**Calculated maximum shift of a host atom, outward shift of the neighbours and defect formation energy of point defects in crystals that contain germanium**

Using VASP with PBE, the maximum shift of a host atom, outward shift of the neighbours and defect formation energy were calculated for 13 point defects in crystals that contain germanium, and the results are gathered in the table.

| crystal | crystal structure | defect | max. shift of a host atom (Å) | mean outward shift of neighbours (Å) | defect formation energy (eV) |
|---|---|---|---|---|---|
| LaAlGe | I4_1md | Al-on-Ge antisite, cell of 30 atoms | 0.03 | 0.0 | 0.59 |
| GeSn2C | P-4m2 | Sn-on-Ge antisite, cell of 32 atoms | 0.13 | 0.1 | 0.69 |
| Mg2SiGeN4 | Pc | Mg-on-Ge antisite, cell of 32 atoms | 0.18 | 0.2 | 2.94 |
| Zn2GeSnO6 | R3 | Ge vacancy, cell of 39 atoms | 0.39 | 0.2 | 9.97 |
| Si4GeSnN8 | Pm | N vacancy (site 2 of 8), cell of 27 atoms | 1.28 | 0.0 | 2.23 |
| Rh6GePb | P-6m2 | Rh vacancy (site 2 of 2), cell of 23 atoms | 0.21 | 0.0 | 0.63 |
| SiGe4C5 | Cm | Si-on-C antisite (site 1 of 5), cell of 30 atoms | 0.25 | 0.3 | 0.33 |
| Hf3GeO8 | P-43m | O vacancy (4-fold site), cell of 23 atoms | 0.33 | -0.3 | 4.06 |
| WSiGe | I4mm | Si-on-Ge antisite, cell of 27 atoms | 0.04 | 0.0 | -0.65 |
| Si11Ge | Pmm2 | Si vacancy (site 3 of 7), cell of 23 atoms | 0.33 | -0.2 | 3.46 |
| ZnGeAs2 | I-42d | Ge vacancy, cell of 31 atoms | 0.24 | -0.2 | 2.93 |
| Co4Si3Ge | R3 | Si-on-Ge antisite, cell of 32 atoms | 0.04 | 0.0 | -0.94 |
| V4GeS8 | F-43m | V vacancy, cell of 25 atoms | 0.12 | 0.0 | 2.89 |

The maximum shift of a host atom and the defect formation energy tend to rise together, with a larger maximum shift of a host atom generally accompanied by a higher defect formation energy. Still, there are departures from the trend, such as the Si-on-C antisite in SiGe4C5 and the V vacancy in V4GeS8. Here the Si-on-C antisite in SiGe4C5 has the larger maximum shift of a host atom, at 0.25 Å against 0.12 Å, while its defect formation energy is lower, at 0.33 eV against 2.89 eV. The largest maximum shift of a host atom in the table belongs to the N vacancy in Si4GeSnN8 (1.28 Å), and the smallest to the Al-on-Ge antisite in LaAlGe (0.03 Å). On average, the maximum shift of a host atom comes to 0.60 Å for the 3 crystals that contain tin and to 0.18 Å for the others. The energies below are for neutral defects, where atoms are exchanged with the pure elements.